# Computed density, Young's modulus and maximum zone-centre phonon frequency without LO shift: crystals that contain germanium

Listed below are 18 crystals that contain germanium together with their density, Young's modulus and maximum zone-centre phonon frequency without LO shift. All values were calculated with PET-OMat-S using UPET 0.3.1.

```
crystal      structure  density (g/cm³)  Young's modulus (GPa)  max. phonon at Γ, no LO shift (cm⁻¹)
Ge2Sn3          P4/mbm            6.747                  31.99                                118.67
ScVGe2          Pmn2_1            5.936                 157.92                                278.11
TaGe2B            P3m1            8.019                  93.72                                496.32
InNi4Ge          P-6m2            9.032                  90.28                                287.30
Fe2CoGe          F-43m            8.653                 221.75                                255.39
Mo10Si3Ge3        Fmm2            8.812                 272.00                                411.77
DyCo2GeSn         I4mm            8.866                 135.79                                291.39
VMoGe4          Pmc2_1            7.660                 220.98                                315.77
Hf2GeN4             Pm            7.613                 101.83                                853.61
GePb3C2             Pm            8.475                  77.65                                465.47
Ge3PbTe2SeS         Pm            5.964                  38.54                                249.31
Co2Pd4SiGe2         Pm            9.281                 117.14                                354.91
CoPd5Ge3          Amm2           10.034                 110.11                                259.70
Fe6SiGe         P4/mmm            7.729                 179.64                                325.38
Si2GeSnC2           Cm            4.883                 188.69                                754.00
HfCd2GeO6           R3            8.021                 207.13                                739.49
Si5Ge7              Cm            4.037                 122.92                                459.69
Co2PtGe6          Immm            8.515                  77.84                                235.44
```

For CoPd5Ge3, a density of 10.034 g/cm³ is calculated, which is the highest in the table. The lowest density is that of Si5Ge7, 4.037 g/cm³. When the density and the maximum zone-centre phonon frequency without LO shift are compared across the table, no consistent relation is found. A mean density of 9.070 g/cm³ is found for the 5 crystals that contain cobalt, compared with 7.148 g/cm³ for the rest.